Comparison of lattice parameter c and band gap across crystals of space group Cmcm

The table below lists the lattice parameter c and band gap of 7 crystals of space group Cmcm, as calculated with TM in VASP 6.6.1. The mean atomic mass is included for reference. It is fixed by the formula and does not come from the calculations.

```
crystal  mean atomic mass (u)  c (Å)  band gap (eV)
MgSiO3                     20  6.666          5.167
VZnO3                      33  5.235          1.386
Ba2SrO3                    68  6.459          2.476
MgVO3                      25  5.243          1.600
VAlO4                      24  5.792          3.164
ScVO4                      27  6.525          3.093
VGaO4                      31  6.013          3.143
```

The lattice parameter c ranges from 5.235 Å for VZnO3 to 6.666 Å for MgSiO3. If the crystals are compared pairwise, the one with the larger lattice parameter c mostly also has the larger band gap. An exception to this is found in Ba2SrO3 and VAlO4. The lattice parameter c of Ba2SrO3 is larger (6.459 Å against 5.792 Å), yet its band gap is smaller, at 2.476 eV compared with 3.164 eV.